The table lists effective hole mass, minimum optical phonon frequency and band gap for 12 crystals that contain iodine, calculated with PBE in VASP. The calculations do not produce the mean atomic mass. The formula determines it.

```
crystal          structure  hole mass (mₑ)  mean atomic mass (u)  min. optical phonon at Γ (cm⁻¹)  band gap (eV)
CsRbI2                R-3m             1.3                118.04                               44           3.81
NaAg3I4              P-43m             0.6                106.78                               24           1.81
CsTlI2               P-3m1             1.3                147.77                               24           2.87
NaAlAsI               Fmmm             1.1                 62.95                               38           1.12
Ag3I2Br              P-6m2             0.7                109.55                              -32           0.62
CaLi2I4              P-42m             1.7                 80.22                               33           4.05
BaBIF4               F-43m             4.4                 50.15                               31           4.90
TlPbI3    cubic perovskite             0.1                158.46                              -38           1.43
MgScTe2I             I-4m2             1.1                 90.27                              -68           0.95
Cu2IBr              Pmc2_1             0.5                 83.47                               26           0.80
Cu3I2Br               Imm2             0.5                 87.39                               42           0.87
CsNaI2               P-3m1             1.0                102.42                               42           3.54
```

A larger effective hole mass mostly goes with a larger band gap. Not every pair follows the rule. The effective hole mass of Ag3I2Br is larger than that of TlPbI3, 0.7 mₑ against 0.1 mₑ, yet its band gap, 0.62 eV, is smaller than that of TlPbI3, 1.43 eV. The effective hole mass is largest for BaBIF4, at 4.4 mₑ, and smallest for TlPbI3, at 0.1 mₑ. With PBE, calculated band gaps tend to fall below measured values. A negative value in the table stands for an imaginary frequency. Any imaginary frequency shows that the structure is not stable in this form.